Summary of maximum gap near the Fermi level and maximum atomic spin moment for point defects in crystals that contain aluminium

Below are the maximum gap near the Fermi level and maximum atomic spin moment of 10 point defects in crystals that contain aluminium, as calculated using PBE in GPAW.

```
crystal	crystal structure	defect	max. gap near the Fermi level (eV)	max. spin moment of an atom (μB)
TaNbAl2O8	Cm	F-doped, cell of 36 atoms	3.241	0.67
MgAl2O4	spinel	Al vacancy, cell of 27 atoms	4.255	0.27
YAlO3	R3	16.7% P	2.329	0.27
Al4GeO8	C2/m	25% Zn	2.997	0.24
AlN	wurtzite	C-doped, cell of 36 atoms	3.200	0.17
ScAl3N4	Cm	Hf-doped, cell of 32 atoms	2.931	0.16
ScAlN2	P3m1	O-doped, cell of 36 atoms	2.434	0.12
AlInCdO4	Imma	Cd-on-In antisite, cell of 28 atoms	1.062	0.10
Al3Ga2InTe6	–	Ga vacancy, sheet, cell of 35 atoms	1.677	0.09
Al3As2P	Imm2	As vacancy, cell of 29 atoms	0.760	0.06
```

The Al vacancy in MgAl2O4 shows the largest maximum gap near the Fermi level in the table, at 4.255 eV, whilst the As vacancy in Al3As2P shows the smallest, at 0.760 eV. The data suggest that the maximum atomic spin moment is generally larger for crystals with a larger maximum gap near the Fermi level. This does not hold for every pair. C-doped AlN has the larger maximum gap near the Fermi level (3.200 eV against 2.329 eV for YAlO3 with 16.7% P), yet its maximum atomic spin moment is smaller: 0.17 μB against 0.27 μB. F-doped TaNbAl2O8 and C-doped AlN have nearly the same maximum gap near the Fermi level (3.241 eV and 3.200 eV) but clearly different maximum atomic spin moments (0.67 μB and 0.17 μB).